Calculated surface energy and band gap across films that contain barium

Using PBEsol in Quantum ESPRESSO 7.5, we calculated the surface energy and band gap of 11 films that contain barium, and the results are listed below.

```
crystal           crystal structure    film  surface energy (J/m²)  band gap (eV)
BaH2(010)                      Pnma   4.1 Å                   0.46           2.59
BaS2(010)                      C2/c   4.7 Å                   0.45           1.88
BaO(110)                  rock salt  11.7 Å                   0.73           1.67
Ba2Bi2Se3O2(010)               C2/m   8.3 Å                   0.54           1.47
BaLi4P2(110)               I4_1/amd   4.9 Å                   0.78           0.00
BaSrCa8(110)                   P4/m   6.2 Å                   0.57           0.00
Ba3Ge2(100)                P4_32_12  12.5 Å                   0.62           0.00
BaSrAlGa3(11-20)               P3m1   6.6 Å                   0.94           0.00
BaNiS2(100)                  P4/nmm   6.5 Å                   0.73           0.00
BaNi2As2(101)                I4/mmm  11.6 Å                   0.78           0.00
BaRh2As2(101)                I4/mmm   3.8 Å                   1.10           0.00
```

The highest surface energy in the table belongs to BaRh2As2(101) (1.10 J/m²). The lowest surface energy belongs to BaS2(010) (0.45 J/m²). On the whole, surface energy and band gap pull in opposite directions here: where the surface energy is higher, the band gap is usually smaller. Exceptions exist. For BaO(110), the surface energy is 0.73 J/m² and the band gap 1.67 eV, for BaSrCa8(110) they are 0.57 J/m² and 0.00 eV, so the surface energy of BaO(110) is higher while its band gap is larger.